### Band gaps across crystals that contain oxygen

This table gives calculated band gaps for 9 crystals that contain oxygen. The calculations used AM05 and were run in SIESTA 5.4.2. The structures come from an earlier relaxation with r2SCAN. No calculation was needed for the mean atomic mass. It is fixed by each formula.

<table>
<tr><th>crystal</th><th>structure</th><th>mean atomic mass (u)</th><th>band gap (eV)</th></tr>
<tr><td>WO3</td><td>P6/mmm</td><td>58.0</td><td>0.47</td></tr>
<tr><td>ZnPdO2</td><td>R-3m</td><td>50.9</td><td>0.00</td></tr>
<tr><td>SrLiO2</td><td>P4/mmm</td><td>31.6</td><td>0.00</td></tr>
<tr><td>TiBiO3</td><td>R3m</td><td>61.0</td><td>0.00</td></tr>
<tr><td>V2WO8</td><td>Cmm2</td><td>37.6</td><td>0.82</td></tr>
<tr><td>La2YAlO6</td><td>P-6m2</td><td>49.0</td><td>3.53</td></tr>
<tr><td>MnPdO2</td><td>R-3m</td><td>48.3</td><td>0.00</td></tr>
<tr><td>TaSbO5</td><td>I4mm</td><td>54.7</td><td>1.81</td></tr>
<tr><td>Al4AgAu3O8</td><td>Imm2</td><td>58.4</td><td>0.72</td></tr>
</table>

The band gap does not follow the mean atomic mass in any clear way.